# Elemental crystals, calculated volume per atom and density

The volume per atom and density of 15 elemental crystals were calculated with r2SCAN in VASP 6.6.1 and are listed below.

| crystal | structure | volume per atom (Å³) | density (g/cm³) |
|---|---|---|---|
| W | I4/mmm | 16.29 | 18.7 |
| Ru | fcc | 13.61 | 12.3 |
| Tl | C2/c | 30.12 | 11.3 |
| Bi | Pm-3n | 32.02 | 10.8 |
| Cu | I4/mmm | 11.53 | 9.2 |
| Nb | C2/c | 18.36 | 8.4 |
| Sb | bcc | 27.12 | 7.5 |
| Sn | Cmme | 26.66 | 7.4 |
| In | fcc | 26.32 | 7.2 |
| V | hcp | 13.70 | 6.2 |
| I | fcc | 35.33 | 6.0 |
| Y | bcc | 33.68 | 4.4 |
| F | fcc | 9.11 | 3.5 |
| O | P4_12_12 | 11.98 | 2.2 |
| Be | fcc | 7.90 | 1.9 |

I has the largest volume per atom in the table, 35.33 Å³, and Be the smallest, 7.90 Å³. Volume per atom and density appear unrelated in these data. Density is the mean atomic mass divided by the volume per atom. With mass in u and volume in Å³, multiplying by 1.6605 gives g/cm³.